**Calculated net spin moment per atom, Fermi velocity and density of states near the Fermi level for crystals of space group R-3m**

Here are 6 crystals of space group R-3m with their net spin moment per atom, Fermi velocity and density of states near the Fermi level, calculated with AM05 using Quantum ESPRESSO 7.5. The crystal structures were relaxed with PBE before these calculations. Unlike the other columns, the mean atomic mass is simply worked out from the formula.

```
crystal  net moment per atom (μB)  mean Fermi velocity (×10⁵ m/s)  DOS within 0.2 eV of the Fermi level (states/eV per atom)  mean atomic mass (u)
FeNi                         1.61                             3.6                                                       0.89                    57
Co3Cu                        1.25                             3.0                                                       1.01                    60
Co3Pd                        1.40                             2.9                                                       1.14                    71
Co3Rh                        1.46                             3.0                                                       1.18                    70
Co3Ir                        1.39                             2.9                                                       1.24                    92
MnNi                         0.24                             2.7                                                       1.71                    57
```

Broadly speaking, a crystal with a larger net spin moment per atom also has a higher Fermi velocity, but the pattern is not strict. Co3Pd and Co3Cu go the other way. The net spin moment per atom is 1.40 μB for Co3Pd and 1.25 μB for Co3Cu, so larger for Co3Pd, but the Fermi velocity of Co3Pd is lower, 2.9 ×10⁵ m/s against 3.0 ×10⁵ m/s. FeNi has the largest net spin moment per atom in the table, at 1.61 μB, and MnNi the smallest, at 0.24 μB.